# Calculated mean nearest-neighbour distance and density of crystals that contain nitrogen

For 9 crystals that contain nitrogen, the mean nearest-neighbour distance and density were calculated with r2SCAN, using VASP. The results are collected in the following table. The mean atomic mass was derived from the formula of each crystal rather than from the calculations.

| crystal | structure | mean nearest-neighbour distance (Å) | mean atomic mass (u) | density (g/cm³) |
|---|---|---|---|---|
| HfInN2 | P4/mmm | 2.30 | 80 | 10.8 |
| Hf5P2CN2 | Cm | 2.28 | 99 | 11.6 |
| Hf3NbN4 | R-3m | 2.23 | 86 | 12.5 |
| Zr2WMoN4 | Cm | 2.20 | 65 | 9.6 |
| HfMo3N4 | C2/m | 2.17 | 65 | 10.4 |
| Ta2NbVN4 | Amm2 | 2.17 | 70 | 11.3 |
| ZrTi3N4 | R-3m | 2.15 | 36 | 5.9 |
| Al2GaN3 | Immm | 2.03 | 28 | 5.3 |
| AlGaInN3 | P2_1 | 1.94 | 42 | 5.7 |

- Where the mean atomic mass was higher, the mean nearest-neighbour distance was mostly larger too.
- This did not hold for Ta2NbVN4 and Zr2WMoN4. The mean atomic mass of Ta2NbVN4 was higher (70 u against 65 u), while its mean nearest-neighbour distance was smaller (2.17 Å against 2.20 Å).
- Among the crystals of the table, HfInN2 had the largest mean nearest-neighbour distance, at 2.30 Å, and AlGaInN3 the smallest, at 1.94 Å.